Calculated density and bulk modulus of crystals of space group Imma

For 10 crystals of space group Imma we give the density and bulk modulus. All values were computed with PBEsol using the unnamed code.

```
crystal,density (g/cm³),bulk modulus (GPa)
Na2AlNiF7,3.39,69.12
Si2Ge,3.42,85.37
TiTaC,10.11,198.88
TiTaW,13.73,210.98
WSnS4,5.34,33.48
ScTaC2,9.13,254.01
Ca3GeO,3.40,62.47
InRuPb,10.58,100.38
LiInTe2,5.98,39.80
AlCuMo,7.76,196.98
```

Of all the entries, TiTaW has the highest density, at 13.73 g/cm³. The lowest is that of Na2AlNiF7, at 3.39 g/cm³. Where the density is higher, the bulk modulus is mostly higher too. Compare WSnS4 with Na2AlNiF7: the density is 5.34 g/cm³ and 3.39 g/cm³ respectively, so WSnS4 has the higher density, yet its bulk modulus is lower (33.48 GPa against 69.12 GPa). InRuPb and ScTaC2 are a further exception. InRuPb has the higher density (10.58 g/cm³ against 9.13 g/cm³), yet its bulk modulus of 100.38 GPa is lower than that of ScTaC2, which is 254.01 GPa. For the 3 crystals that contain tantalum, the mean density is 10.99 g/cm³. The remaining crystals give 5.70 g/cm³.